Table of bulk modulus and mean nearest-neighbour distance for crystals of space group I4/m

The following table contains calculated values: the bulk modulus and mean nearest-neighbour distance of 8 crystals of space group I4/m, obtained with SevenNet-l3i5 in SevenNet 0.13.0.

```
crystal    bulk modulus (GPa)  mean nearest-neighbour distance (Å)
Zr5Se4                     69                                 2.77
Pd4W                      201                                 2.72
Sr4CaO5                    85                                 2.52
Ba2HfPbO6                 134                                 2.25
Hf4CrN5                   248                                 2.24
Zr4CrN5                   212                                 2.21
Ti4CrN5                   254                                 2.09
VW4N5                     291                                 2.07
```

The mean nearest-neighbour distance and the bulk modulus tend to move in opposite directions: where the mean nearest-neighbour distance is larger, the bulk modulus is usually lower. Compare Pd4W with Sr4CaO5. The mean nearest-neighbour distance is larger for Pd4W (2.72 Å, against 2.52 Å), while the bulk modulus of Pd4W is higher (201 GPa, against 85 GPa).

Along Ti4CrN5 254 GPa, Zr4CrN5 212 GPa, Hf4CrN5 248 GPa, where one element descends its group, the bulk modulus does not move steadily up or down. For the 4 crystals that contain nitrogen, the bulk modulus averages 251 GPa, against 122 GPa for the other crystals.